## The density, shear modulus and elastic constant C11 of crystals of space group Fm-3m that contain gallium

For 10 crystals of space group Fm-3m that contain gallium, the density, shear modulus and elastic constant C11 were calculated with PBEsol using VASP, and the results are gathered in the following table.

```
crystal     density (g/cm³)  shear modulus (GPa)  C11 (GPa)
K2GaAgF6               3.99                12.67       92.0
Cs2LiGaCl6             3.66                13.03       35.6
Li3Ga                  2.42                17.93       38.1
La2MnGa6               7.15                47.99      176.4
Y6AlGaC2               4.84                66.31      183.0
Y6GaInC2               5.45                67.17      183.7
GaFe3                  8.67                70.86      230.0
GaPt7                 20.01                72.28      345.5
Sr2GaSbO6              6.27                97.27      278.1
Sr2TaGaO6              7.07                97.48      297.8
```

On the whole, crystals with a higher elastic constant C11 also tend to have a higher shear modulus, although the tendency is not without exceptions. The comparison between K2GaAgF6 and Cs2LiGaCl6 does not fit this picture. The elastic constant C11 of K2GaAgF6 is 92.0 GPa, higher than the 35.6 GPa of Cs2LiGaCl6, but the shear modulus of K2GaAgF6 is lower, at 12.67 GPa compared with 13.03 GPa. Of all the crystals listed, Sr2TaGaO6 shows the highest shear modulus (97.48 GPa), while the lowest shear modulus belongs to K2GaAgF6 (12.67 GPa).

Calculations like these leave open whether all of the crystals can be produced, and a number of them have so far existed only on paper.